## Crystals that contain bismuth and their maximum atomic spin moment and band gap

We calculated the maximum atomic spin moment and band gap of 8 crystals that contain bismuth with LDA+U, using GPAW 26.7.0, and collected the results in the table. Before these calculations, the structures had been relaxed with a different method, PBEsol. Unlike the other columns, the mean atomic mass comes from the chemical formula, not from the calculations.

```
crystal	structure	max. spin moment of an atom (μB)	band gap (eV)	mean atomic mass (u)
Fe2BiSbO6	R3	4.174	0.718	54
FePb2BiO6	Fm-3m	3.229	0.000	78
BiFeO3	R3m	4.155	0.296	63
FeRuBi2O6	P4/mmm	4.102	0.000	67
Fe2BiPO6	R3m	4.186	0.831	45
BiFeO3	R3c	4.146	0.597	63
CoRuBi2O6	P4/mmm	2.866	0.000	67
Fe2BiAsO6	R3	4.180	0.744	49
```

Start with the extremes: the maximum atomic spin moment is largest for Fe2BiPO6, at 4.186 μB, and smallest for CoRuBi2O6, at 2.866 μB. Where the maximum atomic spin moment is larger, the mean atomic mass is usually lower. Not every pair follows this. For FePb2BiO6 and CoRuBi2O6 the maximum atomic spin moment is 3.229 μB and 2.866 μB, and the mean atomic mass is 78 u and 67 u, so FePb2BiO6 has the larger maximum atomic spin moment but the higher mean atomic mass. For BiFeO3 (R3m) the maximum atomic spin moment is 4.155 μB and the mean atomic mass 63 u. For Fe2BiPO6 these are 4.186 μB and 45 u: nearly the same maximum atomic spin moment, clearly different mean atomic mass.